The table lists the distance to the site's neighbours, density of states near the Fermi level and change in volume per atom of 18 nitrogen-doped crystals, calculated with r2SCAN+rVV10 in the unnamed code.

| crystal | crystal structure | defect | mean distance to neighbours (Å) | DOS within 0.4 eV of the Fermi level (states/eV per atom) | change in volume (%) |
|---|---|---|---|---|---|
| Si7C | C2/m | N-doped, cell of 32 atoms | 2.133 | 0.115 | 0.761 |
| Ni2B | I4/mcm | N-doped, cell of 24 atoms | 2.146 | 0.624 | 0.564 |
| Sr2RuO4 | I4/mmm | N-doped, cell of 35 atoms | 1.805 | 0.503 | 0.503 |
| SrCuO2 | P4/mmm | N-doped, cell of 32 atoms | 1.884 | 0.300 | 0.455 |
| GeSn6C5 | P3m1 | N-doped, cell of 36 atoms | 2.223 | 0.214 | 0.272 |
| Ti2O | CdI2 type | N-doped, cell of 27 atoms | 2.092 | 0.359 | 0.173 |
| SrCu2O3 | Cmmm | N-doped, cell of 36 atoms | 1.883 | 0.323 | 0.165 |
| RuO2 | Pa-3 | N-doped, cell of 48 atoms | 1.918 | 0.529 | 0.106 |
| TaWO4 | P-42_1m | N-doped, cell of 24 atoms | 2.003 | 0.336 | 0.090 |
| MgCu2O3 | Pmmn | N-doped, cell of 48 atoms | 1.975 | 0.323 | -0.152 |
| TaMoC2 | P-6m2 | N-doped, cell of 48 atoms | 2.225 | 0.454 | -0.245 |
| Ta4NbC4 | I4/m | N-doped, cell of 36 atoms | 2.220 | 0.319 | -0.360 |
| TaSn2Se4S2 | P3m1 | N-doped, cell of 36 atoms | 2.035 | 0.241 | -0.391 |
| Nb2Si3C5 | P3m1 | N-doped, cell of 40 atoms | 1.975 | 0.314 | -0.441 |
| Zr5Al2C3 | R-3m | N-doped, cell of 30 atoms | 2.305 | 0.290 | -0.682 |
| Ga2CO | R3m | N-doped, cell of 28 atoms | 1.974 | 0.107 | -0.684 |
| YC2 | I4/mmm | N-doped, cell of 24 atoms | 1.297 | 0.240 | -0.837 |
| Pd2Te2SeS | P3m1 | N-doped, cell of 36 atoms | 2.183 | 0.435 | -1.897 |

Of the crystals listed, N-doped Si7C has the largest change in volume per atom, at 0.761 %, and N-doped Pd2Te2SeS the smallest, at -1.897 %. The change in volume per atom does not follow the density of states near the Fermi level in any clear way here. Averaged over the 3 crystals that contain strontium, the change in volume per atom is 0.374 %, against -0.248 % for the rest.